### The density of states near the Fermi level and defect formation energy of point defects in crystals that contain tungsten

Here we look at 7 point defects in crystals that contain tungsten. For each one, the table gives the density of states near the Fermi level and defect formation energy as calculated with r2SCAN using VASP.

| crystal | crystal structure | defect | DOS within 0.4 eV of the Fermi level (states/eV per atom) | defect formation energy (eV) |
|---|---|---|---|---|
| WMo | C2/m | W-on-Mo antisite (next to 4 Mo and 4 W), cell of 24 atoms | 0.51 | −0.002 |
| W3Mo5N8 | Cm | W-on-Mo antisite (site 3 of 3), cell of 32 atoms | 0.35 | 0.583 |
| WMo7N8 | Pmm2 | Mo vacancy (site 1 of 5), cell of 31 atoms | 0.33 | 1.022 |
| TiAl6W | C2/m | Al vacancy (next to 8 Al, 3 Ti and 1 W), cell of 23 atoms | 0.36 | 2.345 |
| WSi2 | I4/mmm | W vacancy, cell of 26 atoms | 0.15 | 2.607 |
| TaWSi4 | Cmmm | Si vacancy (next to 5 Si, 3 Ta and 2 W), cell of 35 atoms | 0.31 | 2.998 |
| Nb4WCN4 | P3m1 | N vacancy (site 3 of 4), cell of 39 atoms | 0.31 | 3.795 |

The highest density of states near the Fermi level belongs to the W-on-Mo antisite in WMo, at 0.51 states/eV per atom. At the other end sits the W vacancy in WSi2, whose density of states near the Fermi level of 0.15 states/eV per atom is the lowest in the table. Next, compare density of states near the Fermi level and defect formation energy. In this table, a higher density of states near the Fermi level usually goes along with a lower defect formation energy. Looking closely, the N vacancy in Nb4WCN4 and the W vacancy in WSi2 do not fit the pattern. The density of states near the Fermi level is 0.31 states/eV per atom for the N vacancy in Nb4WCN4 and 0.15 states/eV per atom for the W vacancy in WSi2, while the defect formation energy is 3.795 eV for the N vacancy in Nb4WCN4 and 2.607 eV for the W vacancy in WSi2, so the defect formation energy of the N vacancy in Nb4WCN4 is higher. If we average separately, the 3 crystals that contain molybdenum reach a mean density of states near the Fermi level of 0.40 states/eV per atom, and the rest reach 0.28 states/eV per atom. Keep in mind that the defects are neutral and that their energies are given for exchange of atoms with the pure elements.